# Calculated volume per atom and density of crystals that contain platinum

For each of 13 crystals that contain platinum, the file records the volume per atom and density as calculated with SevenNet-l3i5 using SevenNet.

| crystal | structure | volume per atom (Å³) | density (g/cm³) |
|---|---|---|---|
| Co2NiPtSi4 | Pm | 12.777 | 7.863 |
| BaPt4O8 | R-3m | 16.537 | 8.077 |
| CoNi3Pt2Si6 | P4mm | 12.510 | 8.779 |
| Pt4Si3Ge3 | P-6m2 | 17.190 | 10.457 |
| PdPt3Si4 | Pm | 15.339 | 10.880 |
| Fe3Co2Pt | Cmmm | 12.135 | 10.958 |
| PtTe | R-3m | 23.651 | 11.328 |
| Pd4Pt2Si3 | Amm2 | 14.649 | 11.337 |
| ZnCoPdPt | Pmm2 | 14.267 | 12.390 |
| Cu3Pt | Pmmm | 12.851 | 12.461 |
| Pt4Si3Ge | R3m | 15.370 | 12.657 |
| CoPt | P2/m | 13.547 | 15.569 |
| NbPt4W6Mo | Pm | 16.078 | 17.834 |

The density of a crystal here gives little indication of its volume per atom. Throughout this data set, density is taken as mean atomic mass divided by volume per atom. In u and Å³ this gives u/Å³, and multiplying by 1.6605 converts it to g/cm³.